Crystals that contain bismuth: densities of states near the Fermi level

For 9 crystals that contain bismuth, we calculated the densities of states near the Fermi level with RPBE, using GPAW 26.7.0. The results are collected in the table below. The relaxation of the structures was carried out with PBEsol, before the calculations reported here. Keep in mind that the mean atomic mass comes from the formula alone, not from the calculations.

| crystal | mean atomic mass (u) | DOS within 0.2 eV of the Fermi level (states/eV per atom) |
|---|---|---|
| ZnSn5BiAsP2 (Amm2) | 100.48 | 0.43 |
| CuAgAuBi (P3m1) | 144.34 | 0.41 |
| Cu2AgBi (F-43m) | 110.99 | 0.35 |
| AuBiTe2 (P3m1) | 165.29 | 0.27 |
| AuBiS2 (P3m1) | 117.52 | 0.26 |
| AuBiSe2 (P3m1) | 140.97 | 0.26 |
| SrZrPt2Bi2 (R3m) | 164.49 | 0.12 |
| InTlBi2 (P3m1) | 184.29 | 0.08 |
| Li6BiN (P-6m2) | 33.08 | 0.03 |

In this table, the density of states near the Fermi level and the mean atomic mass show no clear relation. At the top of the range in density of states near the Fermi level sits ZnSn5BiAsP2 with 0.43 states/eV per atom, and at the bottom Li6BiN with 0.03 states/eV per atom.